**Electron affinity, ionisation energy, energy above the bulk and band gap of single layers that contain sulfur**

For this table we took 13 single layers that contain sulfur and ran rev-vdW-DF2 calculations in VASP to get their electron affinity, ionisation energy, energy above the bulk and band gap.

| crystal | electron affinity (eV) | ionisation energy (eV) | energy above the bulk (J/m²) | band gap (eV) |
|---|---|---|---|---|
| HfSn2S6 | 5.8 | 6.77 | 0.3 | 0.9 |
| ZrHfSn2S8 | 5.5 | 6.76 | 0.3 | 1.3 |
| Bi2S3 | 5.5 | 6.61 | 0.3 | 1.1 |
| WS3 | 4.9 | 5.92 | 0.3 | 1.1 |
| PdPt3S8 | 5.3 | 6.52 | 0.3 | 1.2 |
| Hf4Se3S5 | 5.3 | 6.05 | 0.3 | 0.8 |
| As2S3 | 4.0 | 5.95 | 0.3 | 2.0 |
| MnPtS4 | 5.8 | 6.28 | 0.4 | 0.5 |
| PtS2 | 4.8 | 6.56 | 0.4 | 1.8 |
| GePbS3 | 3.9 | 6.08 | 0.4 | 2.2 |
| Sb2S2O | 3.7 | 5.50 | 0.4 | 1.8 |
| Hg4TeSO8 | 5.1 | 7.17 | 0.4 | 2.1 |
| SnSO4 | 4.0 | 8.36 | 0.6 | 4.4 |

As a tendency rather than a strict rule, the crystals with the larger band gaps had the smaller electron affinities. Take ZrHfSn2S8 and WS3. ZrHfSn2S8 had a larger band gap (1.3 eV vs. 1.1 eV) but a larger electron affinity (5.5 eV vs. 4.9 eV), which went against the trend. Another case like that was Hg4TeSO8 versus Sb2S2O. The band gap of Hg4TeSO8 came out at 2.1 eV and that of Sb2S2O at 1.8 eV, so Hg4TeSO8 was ahead there, but the electron affinity of Hg4TeSO8 was larger at 5.1 eV, compared with 3.7 eV for Sb2S2O.